Here we collect mean nearest-neighbour distance, maximum zone-centre phonon frequency without LO shift, minimum optical phonon frequency and formation energy of 14 crystals that contain lead, each value calculated with MACE-MPA-0 using MACE.

```
crystal     structure  mean nearest-neighbour distance (Å)  max. phonon at Γ, no LO shift (cm⁻¹)  min. optical phonon at Γ (cm⁻¹)  formation energy (eV/atom)
Fe2PtPb         F-43m                                2.768                                 149.5                             98.5                       0.289
GePb4            R-3m                                2.857                                 157.3                             12.6                       0.290
Ge4SnPb3        P-43m                                2.708                                 163.8                             30.8                       0.200
SnPb2Te4         Ama2                                2.927                                 163.8                             14.9                      −0.273
Mg2Pb3As3        P4mm                                2.990                                 211.7                             23.1                       0.006
V4Ni4Si3Pb      P-43m                                2.391                                 321.8                             96.3                      −0.132
GePb2C         Pmn2_1                                2.412                                 398.3                             32.4                       0.894
SnPb3O4          I4mm                                2.285                                 440.7                             52.1                      −1.311
Cu6PbO5          I4mm                                2.023                                 442.0                           −109.4                      −0.432
SrSc2PbO6      P4/mmm                                2.230                                 606.0                           −113.6                      −2.532
GePbO4           Cmmm                                1.970                                 650.1                             93.0                      −1.302
La2SiPbO6        I4/m                                1.997                                 686.6                           −160.1                      −2.695
SrZrHfPbO6        I-4                                2.206                                 763.0                            −85.3                      −3.066
ZrTiPb2O6       Fm-3m                                2.173                                 779.7                           −139.4                      −2.490
```

The maximum zone-centre phonon frequency without LO shift and the mean nearest-neighbour distance tend to move in opposite directions: a higher maximum zone-centre phonon frequency without LO shift usually comes with a smaller mean nearest-neighbour distance. Compare Mg2Pb3As3 with Fe2PtPb: the maximum zone-centre phonon frequency without LO shift of Mg2Pb3As3 is higher (211.7 cm⁻¹ against 149.5 cm⁻¹), and still its mean nearest-neighbour distance is larger, at 2.990 Å against 2.768 Å. The mean nearest-neighbour distance spans from 1.970 Å for GePbO4 to 2.990 Å for Mg2Pb3As3. In the phonon table, a minus sign marks an imaginary frequency. Such a frequency shows that the crystal is not stable in the form given here.